The table lists the estimated Vickers hardness and effective electron mass of 13 crystals that contain aluminium, all calculated with PBEsol in GPAW.

<table>
<tr><th>crystal</th><th>estimated Vickers hardness (GPa)</th><th>electron mass (mₑ)</th></tr>
<tr><td>AlBSbP (P3m1)</td><td>9</td><td>0.26</td></tr>
<tr><td>Al2BAsP2 (I-4m2)</td><td>8</td><td>0.31</td></tr>
<tr><td>GaAlAs2 (P3m1)</td><td>6</td><td>0.08</td></tr>
<tr><td>AlAs (zinc blende)</td><td>6</td><td>0.31</td></tr>
<tr><td>Al4SbAsP2 (Pmm2)</td><td>6</td><td>0.27</td></tr>
<tr><td>Al4SbAs3 (P-43m)</td><td>5</td><td>0.15</td></tr>
<tr><td>Al2InAs2P (I-4m2)</td><td>5</td><td>0.11</td></tr>
<tr><td>Al2SbP (P-4m2)</td><td>5</td><td>0.23</td></tr>
<tr><td>AlIn5P6 (P-4m2)</td><td>5</td><td>0.08</td></tr>
<tr><td>Al2SbAs (P-4m2)</td><td>5</td><td>0.13</td></tr>
<tr><td>Al2In2SbP3 (Amm2)</td><td>5</td><td>0.12</td></tr>
<tr><td>AlIn4As3P2 (C2)</td><td>5</td><td>0.04</td></tr>
<tr><td>InAlSb2 (R3m)</td><td>4</td><td>0.04</td></tr>
</table>

A mean effective electron mass of 0.08 mₑ is found for the 5 crystals that contain indium, and of 0.22 mₑ for the rest. On the whole, the effective electron mass is larger where the estimated Vickers hardness is higher. A departure from this is found for GaAlAs2 and Al2SbP. Although the estimated Vickers hardness of GaAlAs2 is higher (6 GPa versus 5 GPa), its effective electron mass is smaller (0.08 mₑ versus 0.23 mₑ).